## Calculated band gap and lattice parameter c: crystals of space group R-3

The table below collects the band gap and lattice parameter c for 11 crystals of space group R-3, computed with PBE+U in SIESTA. These are calculations, so they do not show whether every crystal here can be made. A few exist only on paper.

| crystal | band gap (eV) | c (Å) |
|---|---|---|
| Li8HfO6 | 5.311 | 15.5837 |
| Li8SnO6 | 3.481 | 15.5795 |
| Li8TiO6 | 3.619 | 15.2303 |
| Li2NbBiO6 | 0.913 | 14.7038 |
| ZnGeO3 | 1.954 | 14.0160 |
| MgGeO3 | 3.222 | 13.9664 |
| Li2TaNbO6 | 2.672 | 13.8197 |
| MnCoO3 | 0.000 | 13.8130 |
| MnNiO3 | 1.717 | 13.7564 |
| Li2NbVO6 | 1.493 | 13.2244 |
| TiRuO3 | 0.441 | 12.9387 |

Broadly, crystals with a larger band gap also have a larger lattice parameter c, though not every pair follows this. Take Li2TaNbO6 and Li2NbBiO6, though. The band gap of Li2TaNbO6 is larger, 2.672 eV to 0.913 eV, but its lattice parameter c, at 13.8197 Å, is smaller than the 14.7038 Å of Li2NbBiO6. Here's one grouping: 6 crystals that contain lithium, with a mean lattice parameter c of 14.6902 Å, and the others, with a mean of 13.6981 Å.